For 12 crystals of space group P-6m2 I computed the density and degree of spin polarisation near the Fermi level with PBEsol in GPAW. The table gives the results.

\begin{tabular}{lrr}
\hline
crystal & density (g/cm³) & degree of spin polarisation (\%) \\
\hline
CoRu5 & 12.113 & 2.2 \\
Ca3TiAs2C & 3.502 & 6.8 \\
Mn3Fe3Si2 & 7.442 & 10.4 \\
YGaFe3Bi & 8.692 & 13.6 \\
Co2NiRu & 10.207 & 34.7 \\
Al2Co3Rh3 & 8.912 & 41.6 \\
LaNi4Au & 10.344 & 43.4 \\
Fe3Ni3Sn2 & 9.384 & 43.7 \\
Fe2AsCl & 5.956 & 45.3 \\
Al2Co3Ir3 & 13.236 & 47.6 \\
Sc2CoSnO6 & 5.089 & 50.8 \\
Co3NiCu3Hg & 10.824 & 56.0 \\
\hline
\end{tabular}

There is no clear pattern connecting the density with the degree of spin polarisation near the Fermi level in these data. The degree of spin polarisation near the Fermi level ranges from 2.2 % for CoRu5 to 56.0 % for Co3NiCu3Hg. For the 4 crystals that contain nickel, the degree of spin polarisation near the Fermi level averages 44.5 %, while the others average 27.3 %.

The calculations say nothing about whether each of these crystals can actually be made. Some are known only on paper.